Minimum direct gap and effective electron mass of crystals that contain lead

The table lists the minimum direct gap and effective electron mass of 7 crystals that contain lead, calculated with LAK in VASP 6.6.1.

```
crystal             minimum direct gap (eV)  electron mass (mₑ)
HfTiPb2O6 (Imm2)                      3.243                 1.1
CaHf2PbO6 (Pmm2)                      3.908                 0.9
Li8PbO6 (R-3)                         3.074                 0.7
SrHf2PbO6 (P-6m2)                     3.247                 0.5
BaSrZrPbO6 (F-43m)                    2.752                 0.4
ZrHfPb2O6 (Pmm2)                      3.057                 0.3
CaPbO3 (I4/mcm)                       0.612                 0.2
```

Of the crystals in the table, HfTiPb2O6 has the largest effective electron mass (1.1 mₑ) and CaPbO3 the smallest effective electron mass (0.2 mₑ). With some exceptions, the crystals with a larger effective electron mass are also those with a larger minimum direct gap. Compared with CaHf2PbO6, HfTiPb2O6 has a larger effective electron mass (1.1 mₑ against 0.9 mₑ) and nevertheless a smaller minimum direct gap (3.243 eV against 3.908 eV).